## Crystals that contain nickel: maximum zone-centre phonon frequency without LO shift, density of states near the Fermi level and mean nearest-neighbour distance

The table below gives calculated values of the maximum zone-centre phonon frequency without LO shift, density of states near the Fermi level and mean nearest-neighbour distance for 11 crystals that contain nickel. All calculations used PBEsol as implemented in the unnamed code.

\begin{tabular}{lrrr}
\hline
crystal & max. phonon at Γ, no LO shift (cm⁻¹) & DOS within 0.2 eV of the Fermi level (states/eV per atom) & mean nearest-neighbour distance (Å) \\
\hline
Cd4Ni (I4/mmm) & 201.15 & 0.47 & 2.610 \\
AlNiAg2 (F-43m) & 233.42 & 0.41 & 2.658 \\
KNi2Se2 (I4/mmm) & 233.76 & 1.08 & 2.539 \\
InNi4Ge3 (Im-3m) & 242.52 & 0.49 & 2.578 \\
NiCu4Sn (C2) & 254.73 & 0.40 & 2.552 \\
ThNi2Ge2 (I4/mmm) & 258.43 & 0.57 & 2.518 \\
NbNiSi (half-Heusler) & 307.00 & 0.92 & 2.431 \\
MnAlNi2 (Heusler) & 325.37 & 0.68 & 2.473 \\
Ni4Si3Ge (R3) & 371.55 & 0.34 & 2.359 \\
Al3CoNiCu (Amm2) & 392.34 & 0.48 & 2.397 \\
NiC6 (P6/mmm) & 1491.46 & 0.06 & 1.548 \\
\hline
\end{tabular}

- There is a clear tendency for the mean nearest-neighbour distance to be smaller in crystals whose maximum zone-centre phonon frequency without LO shift is higher.
- One departure from this trend involves AlNiAg2 and Cd4Ni: although the maximum zone-centre phonon frequency without LO shift of AlNiAg2 is higher (233.42 cm⁻¹ versus 201.15 cm⁻¹), its mean nearest-neighbour distance, 2.658 Å, is larger than that of Cd4Ni, 2.610 Å.
- At 2.658 Å, the mean nearest-neighbour distance of AlNiAg2 is the largest in the table. That of NiC6, 1.548 Å, is the smallest.